Consider the following 6 crystals of space group Pa-3. Their Young's modulus and minimum optical phonon frequency were calculated using VASP at the r2SCAN level, and the results are given in the table.

```
crystal,Young's modulus (GPa),min. optical phonon at Γ (cm⁻¹)
SiO2,595.4,346
GeO2,432.4,198
SnO2,298.8,110
PtAs2,243.8,106
PdAs2,165.8,99
PtSb2,175.6,79
```

The Young's modulus is highest for SiO2 (595.4 GPa) and lowest for PdAs2 (165.8 GPa). The minimum optical phonon frequency and the Young's modulus broadly rise together: the crystals with a higher minimum optical phonon frequency are, for the most part, those with a higher Young's modulus. This does not hold for every pair. Although the minimum optical phonon frequency of PdAs2 (99 cm⁻¹) is higher than that of PtSb2 (79 cm⁻¹), the Young's modulus of PdAs2 is lower: 165.8 GPa against 175.6 GPa. The 3 crystals that contain oxygen have a mean Young's modulus of 442.2 GPa, while the others average 195.1 GPa. Consider the crystals that differ only in one element taken from the same group: SiO2 595.4 GPa, GeO2 432.4 GPa, SnO2 298.8 GPa. The Young's modulus drops at each step down the group.